### Band gaps in a set of crystals that contain tin

Below are the band gaps of 8 crystals that contain tin. They were calculated with HSE06. The program was VASP. Before these calculations, the structures were relaxed with another method. That method was rVV10. Unlike the other columns, the mean atomic mass does not come from the calculations. It is read off the formula.

```json
[
  {"crystal": "SnI2", "structure": "CdI2 type", "mean atomic mass (u)": 124, "band gap (eV)": 2.3},
  {"crystal": "VSnTe4", "structure": "P2/m", "mean atomic mass (u)": 113, "band gap (eV)": 0.0},
  {"crystal": "Ge4Sn4Te9S3", "structure": "P1", "mean atomic mass (u)": 100, "band gap (eV)": 0.8},
  {"crystal": "Sn4TeSeS2", "structure": "Pm", "mean atomic mass (u)": 93, "band gap (eV)": 0.9},
  {"crystal": "ScGeSnSbSe3S2", "structure": "P3m1", "mean atomic mass (u)": 73, "band gap (eV)": 1.1},
  {"crystal": "GeSnS2", "structure": "Pmc2_1", "mean atomic mass (u)": 64, "band gap (eV)": 1.6},
  {"crystal": "CdGe2SnO5", "structure": "P3m1", "mean atomic mass (u)": 51, "band gap (eV)": 0.0},
  {"crystal": "SiSnC2", "structure": "P-6m2", "mean atomic mass (u)": 43, "band gap (eV)": 1.2}
]
```

Of the crystals in the table, 3 contain tellurium. For these, the band gap averages 0.6 eV. For the rest, it averages 1.2 eV. Sorting these crystals by band gap gives no clear pattern in the mean atomic mass.